For 13 crystals of space group I4/mmm that contain ruthenium, the density of states near the Fermi level and formation energy were calculated with r2SCAN using VASP and are given below.

```
crystal	DOS within 0.2 eV of the Fermi level (states/eV per atom)	formation energy (eV/atom)
ThRu2Si2	0.44	-1.00
Al3Ru2	0.24	-0.78
ThRu2Ge2	0.44	-0.75
Ti2RuMo2	0.48	-0.46
ThRu2Sn2	0.45	-0.35
Ta3NbRu4	0.77	-0.34
NiRu2Si6	0.45	-0.31
Ru2MoSi6	0.41	-0.29
Nb7Ru	0.80	-0.15
Nb8Ru	0.91	-0.14
TiRu2CN2	1.04	0.01
ThRu2Pb2	0.49	0.09
Ni4Ru5	1.11	0.15
```

Ni4Ru5 has the highest formation energy in the table at 0.15 eV/atom, while ThRu2Si2 has the lowest at -1.00 eV/atom. A higher formation energy mostly goes with a higher density of states near the Fermi level.

Compared with Ti2RuMo2, Ru2MoSi6 has a higher formation energy, -0.29 eV/atom against -0.46 eV/atom, and nevertheless a lower density of states near the Fermi level, 0.41 states/eV per atom against 0.48 states/eV per atom. The formation energy grows steadily as one element descends its group: ThRu2Si2 -1.00 eV/atom, ThRu2Ge2 -0.75 eV/atom, ThRu2Sn2 -0.35 eV/atom, ThRu2Pb2 0.09 eV/atom.